### Maximum atomic spin moment and density of crystals of four elements

For 7 crystals of four elements we calculated the maximum atomic spin moment and density with r2SCAN, using GPAW. The results are collected in the table below. Unlike the other columns, the mean atomic mass needs no calculation, since the formula alone determines it.

| crystal | structure | max. spin moment of an atom (μB) | mean atomic mass (u) | density (g/cm³) |
|---|---|---|---|---|
| MnAlSbS | R3m | 4.348 | 59 | 3.802 |
| FeCu2SnS4 | Fmm2 | 3.237 | 54 | 4.513 |
| CoCu2SnSe4 | I-42m | 2.276 | 78 | 5.672 |
| SrMnCuAs2 | I-4m2 | 3.817 | 71 | 5.713 |
| Sr2RuSnO6 | I4/m | 1.497 | 49 | 6.378 |
| Sr2CuWO6 | Fm-3m | 0.683 | 52 | 6.924 |
| In3WMo2O12 | C2/m | 0.854 | 51 | 6.996 |

The largest maximum atomic spin moment in the table belongs to MnAlSbS, and the smallest maximum atomic spin moment belongs to Sr2CuWO6. Sorting by maximum atomic spin moment and by density gives broadly opposite orders, since crystals with a larger maximum atomic spin moment tend to have a lower density.

SrMnCuAs2 and FeCu2SnS4 go against this tendency. The maximum atomic spin moment of SrMnCuAs2 (3.817 μB) is larger than that of FeCu2SnS4 (3.237 μB), yet its density (5.713 g/cm³) is higher than the density of FeCu2SnS4 (4.513 g/cm³). The 3 crystals that contain oxygen have a mean maximum atomic spin moment of 1.011 μB. The others average 3.420 μB.